The following table covers 17 point defects in crystals that contain oxygen and gives their substitution energy, distance to the site's neighbours and change in volume per atom as calculated with PET-OMat-S in UPET 0.3.1.

| crystal | crystal structure | defect | substitution energy (eV) | mean distance to neighbours (Å) | change in volume (%) |
|---|---|---|---|---|---|
| ZnGaNO | Pca2_1 | As-doped, cell of 32 atoms | 2.175 | 2.32 | 4.81 |
| TiO2 | P6_222 | Yb-doped, cell of 27 atoms | 1.104 | 2.08 | 3.56 |
| LiTaO3 | R3c | Ca-doped, cell of 40 atoms | -1.149 | 2.37 | 3.12 |
| Ta2O5 | C2/c | In-doped, cell of 28 atoms | 8.610 | 2.17 | 3.06 |
| Li2TaNbO6 | R3 | Na-doped, cell of 40 atoms | 0.716 | 2.34 | 2.16 |
| AlGaO3 | R32 | Sn-doped, cell of 40 atoms | 2.219 | 2.09 | 1.41 |
| Ba2TiRuO6 | P4/mmm | Cs-doped, cell of 30 atoms | 4.145 | 2.93 | 1.33 |
| MgTa2O6 | P4_2/mnm | Zr-doped, cell of 36 atoms | 0.621 | 2.10 | 1.30 |
| Y2O3 | P-3m1 | Cd-doped, cell of 45 atoms | 6.916 | 2.55 | 0.84 |
| Mg2Zn3O5 | R3m | Ga-doped, cell of 30 atoms | -0.044 | 1.92 | 0.71 |
| Sr3SnO | Pm-3m | Bi-doped, cell of 35 atoms | -0.180 | 3.71 | 0.21 |
| YNbO4 | C2/c | Ti-doped, cell of 24 atoms | 1.111 | 1.89 | -1.03 |
| Ba2LaCu3O6 | P4/mmm | K-doped, cell of 24 atoms | 3.081 | 2.90 | -1.12 |
| Al3GaO6 | R3 | Si-doped, cell of 40 atoms | 2.462 | 1.84 | -1.19 |
| Ba2SnO4 | I4/mmm | Ga-doped, cell of 35 atoms | 1.161 | 2.07 | -1.30 |
| La2O3 | P-3m1 | Y-doped, cell of 30 atoms | -0.046 | 2.44 | -1.44 |
| HfO2 | P4_2/nmc | Ta-doped, cell of 24 atoms | 3.493 | 2.00 | -1.69 |

Bi-doped Sr3SnO tops the table in distance to the site's neighbours with 3.71 Å. Si-doped Al3GaO6 sits at the bottom with 1.84 Å. Across the table, the change in volume per atom and the distance to the site's neighbours vary without a clear connection. All defects are neutral, and their energies refer to atoms exchanged with the pure elements.